## Density of states near the Fermi level and density for a set of crystals of space group P4/mmm

This table gives the density of states near the Fermi level and density of 9 crystals of space group P4/mmm, as obtained from SCAN calculations carried out in VASP 6.6.1.

```json
[
  {"crystal": "TiTaRu2", "DOS within 0.2 eV of the Fermi level (states/eV per atom)": 0.7, "density (g/cm³)": 12.12},
  {"crystal": "FeCo3", "DOS within 0.2 eV of the Fermi level (states/eV per atom)": 0.6, "density (g/cm³)": 8.88},
  {"crystal": "NbTeF2", "DOS within 0.2 eV of the Fermi level (states/eV per atom)": 0.6, "density (g/cm³)": 4.71},
  {"crystal": "NbSeF2", "DOS within 0.2 eV of the Fermi level (states/eV per atom)": 0.5, "density (g/cm³)": 4.17},
  {"crystal": "NbOF2", "DOS within 0.2 eV of the Fermi level (states/eV per atom)": 0.5, "density (g/cm³)": 3.71},
  {"crystal": "NbSF2", "DOS within 0.2 eV of the Fermi level (states/eV per atom)": 0.5, "density (g/cm³)": 3.41},
  {"crystal": "HfTiN2", "DOS within 0.2 eV of the Fermi level (states/eV per atom)": 0.4, "density (g/cm³)": 10.03},
  {"crystal": "CuAu", "DOS within 0.2 eV of the Fermi level (states/eV per atom)": 0.3, "density (g/cm³)": 15.29},
  {"crystal": "Ba2NbBiO6", "DOS within 0.2 eV of the Fermi level (states/eV per atom)": 0.1, "density (g/cm³)": 7.02}
]
```

In this table, the density and the density of states near the Fermi level show no clear relation to each other. The highest density of states near the Fermi level in the table belongs to TiTaRu2, with 0.7 states/eV per atom, and the lowest density of states near the Fermi level to Ba2NbBiO6, with 0.1 states/eV per atom.